Below are gap between filled and empty levels and distance to the site's neighbours for 8 titanium-doped crystals that contain selenium, as obtained from calculations with r2SCAN in the unnamed plane-wave code.

| crystal | crystal structure | defect | gap between filled and empty levels (eV) | mean distance to neighbours (Å) |
|---|---|---|---|---|
| Mo3Se4 | R-3 | Ti-doped, cell of 28 atoms | 0.0 | 2.7665 |
| Na3SbSeS3 | R3m | Ti-doped, cell of 32 atoms | 0.0 | 2.2993 |
| MgMnCr4Se8 | F-43m | Ti-doped, cell of 28 atoms | 0.1 | 2.6085 |
| Cu2ZnSnSe4 | I-42m | Ti-doped, cell of 40 atoms | 0.3 | 2.4328 |
| Tl3AsSe3 | R3m | Ti-doped, cell of 28 atoms | 0.4 | 2.5016 |
| ZrSeF2 | P4/mmm | Ti-doped, cell of 32 atoms | 0.5 | 1.9911 |
| InAg2BSe4 | I-4 | Ti-doped, cell of 32 atoms | 0.5 | 2.4788 |
| MgSe | zinc blende | Ti-doped, cell of 54 atoms | 0.9 | 2.6020 |

Sorting the entries by gap between filled and empty levels does not produce any clear trend in distance to the site's neighbours.